Below are the density of states near the Fermi level, maximum atomic spin moment and change in volume per atom of 8 manganese-doped crystals that contain cobalt. All values come from PBEsol calculations run in the unnamed code.

```
crystal    crystal structure                      defect  DOS within 0.4 eV of the Fermi level (states/eV per atom)  max. spin moment of an atom (μB)  change in volume (%)
CoCuAg                  P3m1  Mn-doped, cell of 27 atoms                                                      0.776                               3.5                 0.925
Co3Si               P6_3/mmc  Mn-doped, cell of 24 atoms                                                      1.270                               2.0                 0.700
Co3Ni3Pt2               Pmmm  Mn-doped, cell of 32 atoms                                                      1.205                               3.2                 0.563
CoB                     Pnma  Mn-doped, cell of 32 atoms                                                      0.430                               1.0                 0.523
TaCo3             Cu3Au type  Mn-doped, cell of 32 atoms                                                      1.067                               1.5                 0.356
FeCo2Si              Heusler  Mn-doped, cell of 32 atoms                                                      0.961                               2.8                 0.113
ZrTiCoSi2              I-4m2  Mn-doped, cell of 25 atoms                                                      0.803                               3.8                -0.738
Ti3Al5Co4                 Pm  Mn-doped, cell of 24 atoms                                                      0.728                               2.7                -1.294
```

Among these crystals, Mn-doped ZrTiCoSi2 has the largest maximum atomic spin moment (3.8 μB) and Mn-doped CoB the smallest (1.0 μB). As far as this table goes, knowing the maximum atomic spin moment says little about the density of states near the Fermi level.